Properties of crystals of space group R3 that contain oxygen: band gaps

The following entries cover 14 crystals of space group R3 that contain oxygen. Their band gaps are calculated values, obtained with PBE in GPAW. The geometries were taken from an earlier relaxation with r2SCAN. The column of mean atomic mass is fixed by the formula of each crystal and is not a computed result.

| crystal | band gap (eV) | mean atomic mass (u) |
|---|---|---|
| AlIn3O6 | 1.821 | 46.74 |
| LaLuYAlO6 | 4.054 | 52.58 |
| MgCdSiGeO6 | 2.792 | 33.34 |
| YAlIn2O6 | 2.413 | 44.15 |
| MgHf2ZnO6 | 4.319 | 54.27 |
| MgZrCdGeO6 | 3.136 | 39.66 |
| LaLu2AlO6 | 3.925 | 61.18 |
| Mg2SiGeO6 | 4.890 | 24.53 |
| Y2AlInO6 | 3.854 | 41.56 |
| LaY2AlO6 | 4.129 | 43.97 |
| ScAl2InO6 | 3.511 | 30.97 |
| LuY2ScO6 | 4.344 | 49.37 |
| Y3AlO6 | 4.661 | 38.97 |
| MgCdGeSnO6 | 1.704 | 42.40 |

No consistent connection between the mean atomic mass and the band gap can be seen among these crystals. The mean atomic masses of MgZrCdGeO6 and Y3AlO6, 39.66 u and 38.97 u, are nearly equal, whereas their band gaps, 3.136 eV and 4.661 eV, are distinctly apart. The 3 crystals that contain cadmium have a mean band gap of 2.544 eV, against 3.811 eV for the others. As a rule, PBE gives band gaps smaller than the measured values.